# Computed band gap, electron affinity and ionisation energy for films that contain tellurium

This table contains the band gap, electron affinity and ionisation energy of 6 films that contain tellurium. All values were obtained from calculations with PW91 in PySCF. The crystal structures used in these calculations had previously been relaxed with r2SCAN.

\begin{tabular}{lrrrrr}
\hline
crystal & crystal structure & film & band gap (eV) & electron affinity (eV) & ionisation energy (eV) \\
\hline
SrCaTe2(001) & – & 13 Å, Ca at the surface & 2.06 & 2.388 & 4.4 \\
SrTe(001) & – & 13 Å, Sr at the surface & 2.06 & 2.086 & 4.1 \\
Cd2HgTeS2(11-20) & P3m1 & 4.3 Å & 1.80 & 3.892 & 5.7 \\
SrSnTe2(001) & – & 13 Å, Sn at the surface & 0.64 & 3.847 & 4.5 \\
Pb4TeSeS2(100) & C2/m & 7.0 Å & 0.47 & 4.672 & 5.1 \\
BaSrTe2(001) & – & 13 Å, Ba at the surface & 1.54 & 2.117 & 3.7 \\
\hline
\end{tabular}

Of the crystals in the table, Pb4TeSeS2(100) has the largest electron affinity (4.672 eV) and SrTe(001) the smallest (2.086 eV). On the whole, the ionisation energy is higher where the electron affinity is larger. Compared with Cd2HgTeS2(11-20), Pb4TeSeS2(100) has the larger electron affinity (4.672 eV against 3.892 eV) and nevertheless the lower ionisation energy (5.1 eV against 5.7 eV), contrary to the tendency. A similar electron affinity, 3.892 eV for Cd2HgTeS2(11-20) and 3.847 eV for SrSnTe2(001), does not imply a similar ionisation energy: the values are 5.7 eV and 4.5 eV.